# Calculated formation energy and mean nearest-neighbour distance of crystals that contain nitrogen

The table below lists the formation energy and mean nearest-neighbour distance of 11 crystals that contain nitrogen, calculated with MACE-MPA-0+D3(BJ) in MACE 0.3.16. The mean atomic mass is not a result of the calculations but follows directly from the formula.

```
crystal               formation energy (eV/atom)  mean nearest-neighbour distance (Å)  mean atomic mass (u)
Cs2Zn3TeN2 (P6/mmm)                       -0.127                                2.430                    77
YSc2In2N5 (R-3m)                          -1.136                                2.308                    48
LaZrNO2 (I2_12_12_1)                      -2.948                                2.187                    55
ScAlN2 (P4/mmm)                           -1.580                                2.149                    25
ScAl2Ga3N6 (P31m)                         -1.113                                1.925                    33
GePbN2O (Cm)                              -0.075                                1.903                    65
CdSiN2 (R3m)                              -0.271                                1.854                    42
Si3GeN4O2 (P1)                            -1.525                                1.686                    24
NaNO2 (Imm2)                              -1.095                                1.573                    17
AlB3PN3 (Pmm2)                            -0.565                                1.537                    17
LiH2N (P4_2/ncm)                          -0.638                                1.300                     6
```

Of all entries, GePbN2O has the highest formation energy (-0.075 eV/atom) and LaZrNO2 the lowest (-2.948 eV/atom). In this set of crystals, the formation energy does not follow the mean atomic mass in any clear way.